**Crystals of three elements: Young's modulus, electronic permittivity and density**

For 6 crystals of three elements, the Young's modulus, electronic permittivity and density were calculated with VASP at the PBEsol level and are given in the table.

```
crystal   structure  Young's modulus (GPa)  electronic relative permittivity  density (g/cm³)
ZrSnO4         Cmmm                    237                              4.72              6.1
Li8SO3        Pm-3m                    112                              3.35              1.9
Ga4AsP3       P-4m2                    126                             11.33              4.5
ScPO4      I4_1/amd                    218                              3.84              3.7
Na3LiF4       Pm-3m                     86                              1.92              2.7
SrCa3Se4      Pm-3m                     81                              5.74              4.1
```

The highest density in the table is that of ZrSnO4, 6.1 g/cm³, and the lowest is that of Li8SO3, 1.9 g/cm³. There is a tendency for the density to be higher in crystals whose electronic permittivity is higher. The trend is broken by Li8SO3 and Na3LiF4. With 3.35, Li8SO3 has a higher electronic permittivity than Na3LiF4 with 1.92, but the density of Li8SO3 (1.9 g/cm³) is lower than that of Na3LiF4 (2.7 g/cm³).